For 7 crystals of two elements, the mean nearest-neighbour distance and density were computed with CHGNet 0.3.0+D3(BJ) using the chgnet package, and the results are given in the table. The mean atomic mass is not a calculated result but follows directly from the chemical formula.

\begin{tabular}{lrrr}
\hline
crystal & mean atomic mass (u) & mean nearest-neighbour distance (Å) & density (g/cm³) \\
\hline
SiO2 (C2) & 20.0 & 1.6237 & 1.95 \\
AlN (rock salt) & 20.5 & 2.0116 & 4.18 \\
ZrO2 (P4\_2/nmc) & 41.1 & 2.1012 & 5.96 \\
GaSe (P-6m2) & 74.3 & 2.4454 & 5.19 \\
SrSe (rock salt) & 83.3 & 3.1122 & 4.59 \\
MoSe2 (P6\_3/mmc) & 84.6 & 2.5335 & 7.10 \\
CdTe (zinc blende) & 120.0 & 2.8237 & 5.75 \\
\hline
\end{tabular}

- The largest mean nearest-neighbour distance belongs to SrSe (3.1122 Å), the smallest to SiO2 (1.6237 Å).
- There is a general tendency for the mean atomic mass to be higher when the mean nearest-neighbour distance is larger.
- Against this tendency, the mean atomic mass of SrSe is lower than that of MoSe2, 83.3 u as opposed to 84.6 u, even though SrSe has the larger mean nearest-neighbour distance of the two (3.1122 Å as opposed to 2.5335 Å).